Calculated mean nearest-neighbour distance and density for crystals that contain ruthenium

Calculated with PBE in SIESTA, the mean nearest-neighbour distance and density of 9 crystals that contain ruthenium are collected in the table below. Unlike the other columns, the mean atomic mass follows directly from the formula.

| crystal | structure | mean atomic mass (u) | mean nearest-neighbour distance (Å) | density (g/cm³) |
|---|---|---|---|---|
| TaRu | P4/mmm | 141.01 | 2.760 | 14.588 |
| Ti2AlRu | P4/mmm | 55.95 | 2.695 | 6.011 |
| IrRu3 | Pmm2 | 123.86 | 2.671 | 14.743 |
| Al6CoRhRu4 | P4mm | 60.67 | 2.580 | 7.550 |
| Co2Cu2Ru | I4/mmm | 69.21 | 2.494 | 9.552 |
| RuSi | P2_13 | 64.58 | 2.402 | 8.020 |
| CoIrRuSi6 | I4mm | 57.86 | 2.394 | 6.538 |
| CaRuO3 | cubic perovskite | 37.83 | 2.124 | 5.199 |
| TaNbRu2O8 | Immm | 50.33 | 2.011 | 7.299 |

Crystals with a higher density mostly have a higher mean atomic mass as well. Compare IrRu3 with TaRu: the density is 14.743 g/cm³ against 14.588 g/cm³, while the mean atomic mass is 123.86 u against 141.01 u, so IrRu3 has the lower mean atomic mass despite the higher density. Density is the mean atomic mass divided by the volume per atom. With mass in u and volume in Å³, multiplying by 1.6605 gives g/cm³. Of all entries, IrRu3 reaches the highest density (14.743 g/cm³) and CaRuO3 the lowest (5.199 g/cm³).